The following table summarizes calculated cohesive energies for 8 crystals that contain phosphorus. The calculations employed AFQMC as implemented in the unnamed code. The crystal structures entering these calculations had been optimized with HSE06. The mean atomic mass requires no calculation and is obtained from the chemical formula.

| crystal | structure | cohesive energy (eV/atom) | mean atomic mass (u) |
|---|---|---|---|
| Na3P | ReO3 type | 2.026 | 25.0 |
| ZnInPTe | R3m | 2.916 | 84.7 |
| ZnGeP2 | P-4m2 | 3.330 | 50.0 |
| Cu3P | ReO3 type | 3.330 | 55.4 |
| Ga2SbP | P-4m2 | 3.340 | 73.0 |
| GaP | zinc blende | 3.757 | 50.3 |
| B2AsP | Cm | 4.915 | 31.9 |
| B4AsP3 | Cm | 5.074 | 26.4 |

A comparison of the cohesive energy with the mean atomic mass yields no discernible pattern across this set.